Band gap, electron affinity and ionisation energy of films that contain hafnium

The table lists band gap, electron affinity and ionisation energy for 7 films that contain hafnium, all calculated with PBE in SIESTA.

| crystal | crystal structure | film | band gap (eV) | electron affinity (eV) | ionisation energy (eV) |
|---|---|---|---|---|---|
| Sr2ZrHfO6(001) | P2_1/c | 8.8 Å | 3.54 | 2.0 | 5.5 |
| HfO2(001) | – | 13 Å, O at the surface | 3.44 | 2.2 | 5.7 |
| Sr2HfTiO6(100) | I4/m | 8.5 Å | 2.89 | 2.9 | 5.8 |
| Sr2HfSnO6(100) | I4/m | 8.7 Å | 2.38 | 3.3 | 5.6 |
| HfTiO4(100) | – | 8 Å, O at the surface | 2.98 | 3.8 | 6.7 |
| Hf2SO3(100) | – | 10 Å, S at the surface | 1.96 | 4.4 | 6.4 |
| HfSnS4(110) | – | 8 Å, S at the surface | 0.74 | 5.3 | 6.1 |

Range of band gap: from 0.74 eV for HfSnS4(110) up to 3.54 eV for Sr2ZrHfO6(001). In crystals whose band gap is larger, the electron affinity is mostly smaller. Against the trend, HfTiO4(100) has an electron affinity of 3.8 eV, larger than the 2.9 eV of Sr2HfTiO6(100), even though its band gap of 2.98 eV is larger than the 2.89 eV of Sr2HfTiO6(100).